## Calculated minimum direct gap and volume per atom of crystals of two elements

Below are the minimum direct gap and volume per atom of 12 crystals of two elements. These were computed, not measured. We used r2SCAN as run in VASP 6.6.1.

| crystal | structure | minimum direct gap (eV) | volume per atom (Å³) |
|---|---|---|---|
| InI | rock salt | 1.5 | 42.4 |
| BaBr2 | fluorite | 5.2 | 38.4 |
| Sr2Si | Pnma | 0.6 | 33.4 |
| CsH | rock salt | 2.7 | 32.5 |
| InBr | CsCl type | 1.3 | 31.3 |
| Ca2Ge | antifluorite | 0.8 | 30.9 |
| B2Se3 | P3_121 | 2.1 | 22.1 |
| Si7Ge | P-43m | 0.6 | 20.4 |
| Ru2Ge3 | P-4c2 | 0.5 | 15.3 |
| GaO | Immm | 2.3 | 13.5 |
| ZrO2 | rutile | 4.1 | 12.9 |
| AlN | P6_3/mmc | 4.1 | 9.7 |

Volume per atom and minimum direct gap showed no clear relation in this table. The minimum direct gap ranged from 0.5 eV for Ru2Ge3 to 5.2 eV for BaBr2.